Crystals of space group P2 that contain oxygen: lattice parameter b, bulk modulus, electronic permittivity and lattice parameter c

For 8 crystals of space group P2 that contain oxygen, the table gives the lattice parameter b, bulk modulus, electronic permittivity and lattice parameter c as calculated with PBE in VASP.

| crystal | b (Å) | bulk modulus (GPa) | electronic relative permittivity | c (Å) |
|---|---|---|---|---|
| Hf2SiSnO8 | 5.5766 | 195.94 | 4.5 | 5.09 |
| SiGe2SnO8 | 5.4269 | 214.57 | 4.5 | 4.87 |
| HfSiGe2O8 | 5.3177 | 217.75 | 4.5 | 4.86 |
| HfSiGeSnO8 | 5.5261 | 209.56 | 4.6 | 5.04 |
| MgZnW2O8 | 5.7804 | 135.77 | 4.8 | 4.98 |
| ZrHfTiGeO8 | 5.4939 | 174.98 | 4.8 | 5.79 |
| Zr3HfO8 | 5.7967 | 165.70 | 5.0 | 5.27 |
| Sc2TaNbO8 | 5.7553 | 171.81 | 5.2 | 5.14 |

Bulk modulus and electronic permittivity mostly run opposite: a higher bulk modulus usually comes with a lower electronic permittivity. One exception is Sc2TaNbO8 compared with MgZnW2O8: a higher bulk modulus (171.81 GPa against 135.77 GPa), but a higher electronic permittivity (5.2 against 4.8). Crystals that contain silicon (4 in the table) average 4.5 in electronic permittivity, the rest 5.0.